For 19 crystals of space group R3m, the elastic constant C44, mean nearest-neighbour distance and formation energy were calculated with UPET at the PET-OMAD-S level and are given in the table. Values of the mean atomic mass follow from the composition and were not obtained from the calculations.

\begin{tabular}{lrrrr}
\hline
crystal & mean atomic mass (u) & C44 (GPa) & mean nearest-neighbour distance (Å) & formation energy (eV/atom) \\
\hline
Mg2BeHg2Te5 & 110 & 10.9 & 2.6912 & -0.394 \\
ZnSnAsN & 68 & 27.3 & 2.1597 & 0.148 \\
Al2GaInBN5 & 32 & 65.2 & 1.8228 & -0.682 \\
Zr2Nb2MoN5 & 53 & 159.8 & 2.1966 & -1.303 \\
CdSnBiSb & 140 & 5.6 & 2.8152 & 0.054 \\
ZrZnSb2 & 100 & 1.2 & 2.6822 & 0.110 \\
Ga7P3N4 & 46 & 50.8 & 2.0598 & -0.296 \\
HgSiSb2 & 118 & 16.7 & 2.6297 & 0.226 \\
Mg2Sn2As3 & 73 & 15.4 & 2.7173 & -0.229 \\
Ti3Nb2CN4 & 40 & 189.7 & 2.1339 & -1.469 \\
AlIn3As2P2 & 73 & 25.4 & 2.4994 & -0.257 \\
SrCaNCl & 44 & 33.1 & 2.6030 & -1.596 \\
Si2Ge3Sn2C & 65 & 31.5 & 2.2745 & 0.259 \\
Ta5Nb3C8 & 80 & 192.5 & 2.2150 & -0.668 \\
LuScPt2Bi2 & 171 & 43.4 & 2.7933 & -0.952 \\
Li3GaIn & 41 & 22.4 & 2.7272 & -0.325 \\
Ga5AsP4 & 55 & 38.6 & 2.3607 & -0.379 \\
In4AsP3 & 78 & 25.7 & 2.5550 & -0.197 \\
Ga5As2PN2 & 56 & 39.7 & 2.1507 & -0.168 \\
\hline
\end{tabular}

Crystals with a larger mean nearest-neighbour distance mostly have a lower elastic constant C44. This does not hold for LuScPt2Bi2 and AlIn3As2P2: LuScPt2Bi2 has the larger mean nearest-neighbour distance of the two, 2.7933 Å compared with 2.4994 Å, while its elastic constant C44 of 43.4 GPa is higher than the 25.4 GPa of AlIn3As2P2.

The elastic constant C44 is highest for Ta5Nb3C8 (192.5 GPa) and lowest for ZrZnSb2 (1.2 GPa). Averaged over the 3 crystals that contain niobium, the elastic constant C44 is 180.7 GPa, compared with 28.3 GPa for the remaining crystals.